Summary of computed mean nearest-neighbour distance, surface energy, work function and density of states near the Fermi level for films that contain oxygen

We calculated the mean nearest-neighbour distance, surface energy, work function and density of states near the Fermi level of 11 films that contain oxygen with PBEsol as implemented in the unnamed code, and the values are collected in the table.

```
crystal            crystal structure    film  mean nearest-neighbour distance (Å)  surface energy (J/m²)  work function (eV)  DOS within 0.2 eV of the Fermi level (states/eV per atom)
Sr2CoCu2S2O2(100)             I4/mmm   5.7 Å                               2.1917                   0.95               3.585                                                      0.330
TiAlO3(11-20)                    R3c   9.9 Å                               1.8678                   1.55               3.814                                                      0.399
AlWO4(001)                    P2_1/c  10.0 Å                               1.8599                   1.41               4.161                                                      0.436
LiOsO3(11-20)                   R-3c  10.2 Å                               1.8671                   1.43               5.237                                                      0.444
InCuO2(11-20)                   P3m1   5.1 Å                               1.9853                   0.75               4.736                                                      0.554
Ti2AlO5(001)                    Cmcm   9.7 Å                               1.8450                   1.54               3.102                                                      0.566
NbO(110)                       Pm-3m  10.9 Å                               2.0586                   2.40               3.327                                                      0.571
SrCu2O3(100)                    Cmmm   5.9 Å                               1.9933                   0.96               4.075                                                      0.644
TaMoO4(100)                     Cmmm   6.9 Å                               1.9514                   1.10               4.514                                                      0.734
NbWO4(100)                      Cmmm   7.0 Å                               1.9334                   1.48               5.240                                                      0.751
Fe2O3(0001)                     R-3c   8.8 Å                               1.8335                   1.46               3.743                                                      0.772
```

- The data gave no indication that the mean nearest-neighbour distance and the density of states near the Fermi level were related.
- A mean density of states near the Fermi level of 0.467 states/eV per atom was found for the 3 crystals that contain aluminium, against 0.600 states/eV per atom for the others.
- Although the mean nearest-neighbour distance of Ti2AlO5(001) (1.8450 Å) was close to that of Fe2O3(0001) (1.8335 Å), the density of states near the Fermi level differed markedly, at 0.566 states/eV per atom against 0.772 states/eV per atom.
- Of the crystals in the table, Fe2O3(0001) had the highest density of states near the Fermi level (0.772 states/eV per atom) and Sr2CoCu2S2O2(100) the lowest density of states near the Fermi level (0.330 states/eV per atom).